# Minimum direct gap and electron affinity for films with (11-20) faces

The table lists the minimum direct gap and electron affinity of 12 films with (11-20) faces, calculated with PBE+D4 in CP2K 2026.2. Before these calculations, the structures had been relaxed with PBEsol.

| crystal | crystal structure | film | minimum direct gap (eV) | electron affinity (eV) |
|---|---|---|---|---|
| CdZnS2(11-20) | P3m1 | 3.9 Å | 2.8 | 3.52 |
| Mg3Te2S(11-20) | P3m1 | 4.4 Å | 2.7 | 3.26 |
| BaCa2S3(11-20) | P-3m1 | 8.3 Å | 2.3 | 2.10 |
| CsRbH2(11-20) | R-3m | 4.3 Å | 2.3 | 0.81 |
| GaAlN2(11-20) | P3m1 | 7.9 Å | 2.2 | 3.50 |
| LiAgF2(11-20) | P6_3/mmc | 5.9 Å | 2.0 | 4.38 |
| Ga2AsP(11-20) | P3m1 | 7.8 Å | 1.8 | 3.69 |
| CaSb2O6(11-20) | P-31m | 10.5 Å | 1.7 | 5.40 |
| GaAs(11-20) | wurtzite | 6.0 Å | 1.3 | 4.29 |
| GaInSb2(11-20) | R3m | 4.5 Å | 1.3 | 3.70 |
| InAlN2(11-20) | P3m1 | 6.6 Å | 1.2 | 4.24 |
| GaBP2(11-20) | P3m1 | 7.0 Å | 1.2 | 4.25 |

CaSb2O6(11-20) has the largest electron affinity in the table, 5.40 eV, and CsRbH2(11-20) the smallest, 0.81 eV. Crystals with a larger minimum direct gap mostly have a smaller electron affinity. This does not hold for LiAgF2(11-20) and GaInSb2(11-20). The minimum direct gap of LiAgF2(11-20), 2.0 eV, exceeds the 1.3 eV of GaInSb2(11-20), but the electron affinity of LiAgF2(11-20) is larger: 4.38 eV against 3.70 eV.